The following data cover 19 crystals of space group P3m1. Their elastic constant C12, Young's modulus, elastic constant C13 and volume per atom were calculated with PET-OMAD-S+D3(BJ), using UPET 0.3.1.

| crystal | C12 (GPa) | Young's modulus (GPa) | C13 (GPa) | volume per atom (Å³) |
|---|---|---|---|---|
| Al2Ga2Te2SeS | 24.76 | 48.8 | 15.3 | 25.12 |
| AlGaPN | 79.68 | 136.7 | 78.4 | 14.64 |
| Mg4SiSn3N8 | 111.42 | 139.2 | 84.6 | 12.85 |
| ScInN2 | 130.13 | 119.0 | 112.6 | 14.46 |
| YAgSe2 | 49.65 | 41.4 | 52.7 | 24.31 |
| Ga6As5P | 54.05 | 99.7 | 31.7 | 21.55 |
| Si5SnC6 | 113.10 | 356.2 | 66.5 | 11.02 |
| Hf2Si3C5 | 99.01 | 131.5 | 96.3 | 12.22 |
| Si5PbC6 | 111.43 | 333.5 | 64.6 | 11.28 |
| Si2SnC3 | 96.24 | 308.3 | 73.8 | 11.91 |
| Ga2AsP | 58.47 | 104.1 | 35.6 | 20.73 |
| AlGa2Sb3 | 36.31 | 69.0 | 29.9 | 27.73 |
| AlGaInN3 | 122.43 | 207.7 | 94.8 | 12.17 |
| AlGaIn4As6 | 49.91 | 71.2 | 35.5 | 25.58 |
| Y2Al3GaN6 | 147.99 | 312.2 | 71.7 | 10.20 |
| AlGaIn4N6 | 112.52 | 157.8 | 100.5 | 13.70 |
| AlGa2As2P | 49.72 | 99.0 | 41.2 | 21.27 |
| Al3AsPN | 71.78 | 99.1 | 65.1 | 17.10 |
| AlGaIn4P6 | 57.05 | 85.0 | 40.7 | 23.01 |

Where the elastic constant C12 is higher, the elastic constant C13 is generally higher too. The tendency does not hold for Y2Al3GaN6 and Hf2Si3C5. Here the crystal with the higher elastic constant C12, Y2Al3GaN6 (147.99 GPa against 99.01 GPa), has the lower elastic constant C13 (71.7 GPa against 96.3 GPa). Of the crystals listed, ScInN2 has the highest elastic constant C13 (112.6 GPa) and Al2Ga2Te2SeS the lowest elastic constant C13 (15.3 GPa).